We calculated the mean nearest-neighbour distance, formation energy and density of 13 crystals that contain oxygen with MACE-MPA-0+D3(BJ), using MACE, and collected the results in the table below.

| crystal | mean nearest-neighbour distance (Å) | formation energy (eV/atom) | density (g/cm³) |
|---|---|---|---|
| Na4Zn2GeSnO8 (P-1) | 2.1027 | -1.844 | 5.1 |
| Ga2O3 (Cmcm) | 1.9681 | -1.852 | 6.6 |
| CaSn3Pb2O9 (P4mm) | 2.1370 | -1.876 | 7.7 |
| ScBi3O6 (R3) | 2.2057 | -1.992 | 8.4 |
| Cd2P2O7 (C2/m) | 1.6675 | -2.115 | 4.7 |
| MgZnO2 (R3m) | 1.9807 | -2.196 | 4.2 |
| Y2ScCu3O6 (C2/m) | 1.9311 | -2.483 | 4.8 |
| Sr2GaSbO6 (I4/m) | 2.1145 | -2.506 | 6.2 |
| ScGaO3 (P3m1) | 1.9335 | -2.810 | 4.5 |
| LaY3I4O4 (I4mm) | 2.6342 | -3.042 | 5.6 |
| Ac4BrCl3O4 (I4mm) | 2.7066 | -3.341 | 7.7 |
| LaScAl2O6 (Imm2) | 1.9634 | -3.479 | 5.4 |
| BaSr2Hf3O9 (P4/mmm) | 2.2322 | -3.616 | 7.7 |

Of all the crystals listed, ScBi3O6 has the highest density at 8.4 g/cm³, while MgZnO2 has the lowest at 4.2 g/cm³. As a rule of thumb for this table, the higher the density, the larger the mean nearest-neighbour distance, although the trend is not strict. For CaSn3Pb2O9 against LaY3I4O4 it works the other way: the higher density belongs to CaSn3Pb2O9 (7.7 g/cm³ against 5.6 g/cm³), but the mean nearest-neighbour distance of CaSn3Pb2O9 is smaller (2.1370 Å against 2.6342 Å).